Boron vacancies: outward shift of the neighbours and maximum shift of a host atom

We calculated the outward shift of the neighbours and maximum shift of a host atom of 9 boron vacancies. The method was GFN1-xTB. The calculations ran in tblite.

```
crystal        crystal structure                                              defect  mean outward shift of neighbours (Å)  max. shift of a host atom (Å)
B5SbAs4                      R3m           B vacancy (site 3 of 5), cell of 29 atoms                                  -0.1                          0.148
GaB5As6                     Pmm2           B vacancy (site 3 of 3), cell of 23 atoms                                  -0.1                          0.194
B3PN2                       P3m1           B vacancy (next to 4 N), cell of 23 atoms                                   0.2                          0.202
B8PN7                         Cm           B vacancy (site 3 of 8), cell of 47 atoms                                   0.2                          0.204
B3AsP2                     I-4m2  B vacancy (next to 2 As and 2 P), cell of 29 atoms                                  -0.2                          0.233
B2PN                         R3m           B vacancy (next to 1 N), cell of 27 atoms                                   0.1                          0.279
B12BiSb2As3P6                 Pm           B vacancy (site 7 of 9), cell of 23 atoms                                  -0.2                          0.330
AlB4P5                        Cm           B vacancy (site 3 of 4), cell of 29 atoms                                  -0.2                          0.359
B5P4N                         Cm           B vacancy (site 3 of 5), cell of 29 atoms                                   0.1                          0.388
```

For these crystals, knowing the maximum shift of a host atom does not help to guess the outward shift of the neighbours. No crystal in the table has a maximum shift of a host atom above that of the B vacancy in B5P4N, which is 0.388 Å. No crystal has one below that of the B vacancy in B5SbAs4, which is 0.148 Å.